### Calculated values of net spin moment per atom, density and volume per atom across crystals that contain ruthenium

Using VASP at the PBE level, we calculated the net spin moment per atom, density and volume per atom of 16 crystals that contain ruthenium. The results are tabulated below.

\begin{tabular}{lrrr}
\hline
crystal & net moment per atom (μB) & density (g/cm³) & volume per atom (Å³) \\
\hline
Co2RhRu (Cm) & 0.8 & 10.753 & 12.4 \\
NiCu2Ru (I4/mmm) & 0.5 & 9.637 & 12.4 \\
NiCu2Ru (P4/mmm) & 0.4 & 9.622 & 12.4 \\
Co3Ni5Ru2 (P-6m2) & 0.7 & 9.610 & 11.6 \\
Co7Ru (Amm2) & 1.4 & 9.480 & 11.2 \\
Fe4PdRu (Cmmm) & 1.9 & 9.197 & 13.0 \\
TiNbCoRu (P4mm) & 0.4 & 8.538 & 14.6 \\
ZrRuPb2O6 (Pmm2) & 0.2 & 8.396 & 13.9 \\
Ru3O4 (Fd-3m) & 0.0 & 7.516 & 11.6 \\
ScRu2BiO6 (R3) & 0.2 & 7.499 & 12.2 \\
RuH3 (R-3c) & 0.1 & 6.669 & 6.5 \\
La4MnFeRu2Si4 (I-42m) & 0.2 & 6.458 & 21.0 \\
FeRuSb2O6 (C2/m) & 0.5 & 6.427 & 12.8 \\
NaLaRu2O6 (Fm-3m) & 0.3 & 6.327 & 12.1 \\
Ca2NbRuO6 (P4/mmm) & 0.1 & 4.898 & 12.5 \\
VNi2RuSi8 (P4/mmm) & 0.1 & 4.798 & 14.3 \\
\hline
\end{tabular}

No clear trend links the volume per atom to the density across this set. Density is the mean atomic mass divided by the volume per atom. With the mass in u and the volume in Å³, multiplying by 1.6605 gives the density in g/cm³. The 3 crystals that contain iron have a mean volume per atom of 15.6 Å³, compared with 12.1 Å³ for the rest. For Fe4PdRu, the volume per atom is 13.0 Å³ and the density 9.197 g/cm³. For FeRuSb2O6, the figures are 12.8 Å³ and 6.427 g/cm³, so a similar volume per atom comes with a clearly different density.